**Calculated minimum direct gap, electron affinity and ionisation energy for films with (100) faces**

The table lists the minimum direct gap, electron affinity and ionisation energy of 17 films with (100) faces, calculated with LDA in SIESTA 5.4.2. The calculations start from structures that had already been relaxed with r2SCAN.

```
crystal           crystal structure    film  minimum direct gap (eV)  electron affinity (eV)  ionisation energy (eV)
SiO2(100)                    rutile   8.4 Å                     4.66                     4.2                   8.844
TaAlO4(100)                    C2/m  11.6 Å                     3.80                     4.0                   7.840
KNa2AsO4(100)                 I-42m  14.3 Å                     3.10                     3.1                   6.242
MgZn4S5(100)                   Imm2   5.7 Å                     2.80                     3.5                   6.239
ZnSiN2(100)                  Pna2_1  13.1 Å                     2.23                     3.4                   5.603
Ga2O3(100)                     C2/m   6.0 Å                     2.12                     5.2                   7.330
Cd5Se2S3(100)                 I-4m2   6.3 Å                     1.60                     4.3                   5.917
Ca4Bi2O(100)                 I4/mmm   4.7 Å                     1.06                     2.1                   3.146
Ga3Sb2P(100)                   Imm2   8.3 Å                     0.96                     4.0                   4.891
SiC(100)                       C2/m  14.9 Å                     0.95                     3.8                   4.369
Al2GaInN4(100)                  I-4   4.5 Å                     0.90                     3.8                   4.660
Al2Ga3Sb4As(100)               Imm2   4.3 Å                     0.85                     4.2                   5.023
Na3BiO4(100)                  I-42m  13.1 Å                     0.73                     5.1                   5.807
Pb4TeSeS2(100)                 C2/m  21.1 Å                     0.72                     4.6                   5.216
CsAg3S2(100)                   C2/m  14.6 Å                     0.50                     3.7                   4.199
CuAsS(100)                     Pnma   5.6 Å                     0.38                     4.4                   4.819
Sr4MgZnN4(100)                 Cmmm   8.1 Å                     0.21                     2.6                   2.770
```

No crystal in the table exceeds the minimum direct gap of SiO2(100), 4.66 eV, and none falls below that of Sr4MgZnN4(100), 0.21 eV. For most crystals, the larger the minimum direct gap, the higher the ionisation energy. Compare Ca4Bi2O(100) and Pb4TeSeS2(100). With 1.06 eV, the minimum direct gap of Ca4Bi2O(100) is larger than the 0.72 eV of Pb4TeSeS2(100), yet its ionisation energy, 3.146 eV, is lower than 5.216 eV. A mean minimum direct gap of 2.58 eV holds for the 6 crystals that contain oxygen. The rest average 1.10 eV.